## Computed density and volume per atom of selected crystals that contain nickel

The table lists the density and volume per atom of 10 crystals that contain nickel, as calculated at the PBE level with VASP. The column for the mean atomic mass is given by the formula and does not depend on the calculations.

```
crystal,mean atomic mass (u),density (g/cm³),volume per atom (Å³)
Mg5NiTe6 (P-4m2),78.82,4.04,32.38
SrNiPt3 (P4mm),146.31,12.49,19.45
NiSbH (P6_3/mmc),60.49,7.93,12.67
Ni2Si (P4mm),48.49,6.64,12.12
Al4Co3Ni (P4/mmm),42.93,6.06,11.76
AlNi2 (Cmcm),48.12,6.83,11.69
Ni3F (I4/mmm),48.77,7.27,11.14
ZnNi3N (Pm-3m),51.09,7.94,10.69
NiN2 (fluorite),28.90,5.69,8.43
Be2NiH (P4/mmm),19.43,3.95,8.16
```

A larger volume per atom is, in most cases, accompanied by a higher mean atomic mass. A departure from this tendency is seen for Al4Co3Ni and ZnNi3N. Although the volume per atom of Al4Co3Ni (11.76 Å³) is larger than that of ZnNi3N (10.69 Å³), its mean atomic mass is lower, at 42.93 u against 51.09 u. The largest volume per atom in the table is found for Mg5NiTe6 (32.38 Å³), and the smallest for Be2NiH (8.16 Å³). Slightly too large volumes, and hence slightly too low densities, are usually obtained with PBE.